Below are the outward shift of the neighbours and gap between filled and empty levels for 13 oxygen vacancies in crystals that contain oxygen, calculated with r2SCAN as implemented in the unnamed code.

\begin{tabular}{lrrrr}
\hline
crystal & crystal structure & defect & mean outward shift of neighbours (Å) & gap between filled and empty levels (eV) \\
\hline
Mg2ZnCdO4 & P4/mmm & O vacancy (next to 2 Cd and 4 Mg), cell of 31 atoms & -0.085 & 1.74 \\
Ba2AlSbO6 & P4/mmm & O vacancy (next to 1 Al and 1 Sb), cell of 29 atoms & 0.088 & 2.04 \\
SrHfO3 & Pnma & O vacancy (site 1 of 2), cell of 39 atoms & -0.013 & 1.17 \\
Si3GeO8 & P2/m & O vacancy (site 2 of 4), cell of 47 atoms & -0.029 & 3.78 \\
Mg5Zn2O7 & C2/m & O vacancy (next to 5 Mg and 1 Zn), cell of 55 atoms & -0.016 & 2.71 \\
Lu3GaO6 & R-3 & O vacancy (site 1 of 2), cell of 39 atoms & -0.064 & 3.21 \\
Sr3As2O8 & R-3m & O vacancy (3-fold site), cell of 51 atoms & -0.177 & 4.02 \\
NaCoO2 & R-3m & O vacancy, cell of 27 atoms & -0.035 & 1.46 \\
Na6MgO4 & P6\_3mc & O vacancy (6-fold site), cell of 43 atoms & 0.006 & 0.86 \\
LiH3C3N3ClO3 & R3m & O vacancy, cell of 27 atoms & -0.212 & 3.82 \\
SrTiO3 & cubic perovskite & O vacancy, cell of 39 atoms & 0.081 & 0.00 \\
Sr2HfSnO6 & C2/m & O vacancy (3-fold site), cell of 29 atoms & -0.127 & 3.47 \\
ZrTi3O8 & Pmm2 & O vacancy (site 5 of 6), cell of 47 atoms & 0.074 & 0.00 \\
\hline
\end{tabular}

The gap between filled and empty levels and the outward shift of the neighbours broadly run against each other here: where the first is larger, the second is usually smaller. The trend breaks for the O vacancy in Ba2AlSbO6 relative to the O vacancy in SrHfO3, where a larger gap between filled and empty levels (2.04 eV rather than 1.17 eV) comes with an outward shift of the neighbours that is larger, namely 0.088 Å rather than −0.013 Å. The O vacancy in Si3GeO8 versus the O vacancy in Mg2ZnCdO4 breaks the pattern too. Although the O vacancy in Si3GeO8 is the one with the larger gap between filled and empty levels (3.78 eV, where the O vacancy in Mg2ZnCdO4 has 1.74 eV), its outward shift of the neighbours is larger, with −0.029 Å for the O vacancy in Si3GeO8 compared with −0.085 Å for the O vacancy in Mg2ZnCdO4.